The table lists volume per atom, maximum zone-centre phonon frequency without LO shift, minimum optical phonon frequency and density for 9 crystals of space group R-3m. All values were calculated with PET-OMat-S in UPET 0.3.1.

| crystal | volume per atom (Å³) | max. phonon at Γ, no LO shift (cm⁻¹) | min. optical phonon at Γ (cm⁻¹) | density (g/cm³) |
|---|---|---|---|---|
| CoNiPt2 | 13.51 | 239.8 | 56 | 15.600 |
| Co2Ni4Pd | 11.57 | 290.2 | 61 | 9.412 |
| TlAsS2 | 23.36 | 251.5 | −68 | 6.103 |
| Y6ScInN8 | 14.10 | 561.5 | 52 | 5.926 |
| MgZnO2 | 9.93 | 520.9 | 152 | 5.088 |
| NbInS4 | 21.03 | 352.5 | −34 | 4.422 |
| CaSnN2 | 19.71 | 768.2 | 54 | 3.935 |
| Sr2PCl | 30.59 | 236.0 | 77 | 3.279 |
| K4SnP2 | 38.07 | 265.9 | −144 | 2.100 |

- Look at volume per atom and density side by side. A larger volume per atom usually comes with a lower density.
- Not every crystal fits. CoNiPt2 has a larger volume per atom than MgZnO2 (13.51 Å³ against 9.93 Å³), but a higher density (15.600 g/cm³ against 5.088 g/cm³).
- Although CoNiPt2 has the larger volume per atom, it is denser than MgZnO2. The reason lies in the masses. Atoms in CoNiPt2 weigh 127 u on average, those in MgZnO2 only 30 u. Dividing mean atomic mass by volume per atom gives the density.
- The largest volume per atom belongs to K4SnP2 (38.07 Å³). The smallest volume per atom belongs to MgZnO2 (9.93 Å³).

Check the table for negative frequencies first. Each one is an imaginary frequency. Its presence shows that the structure is not stable in this form.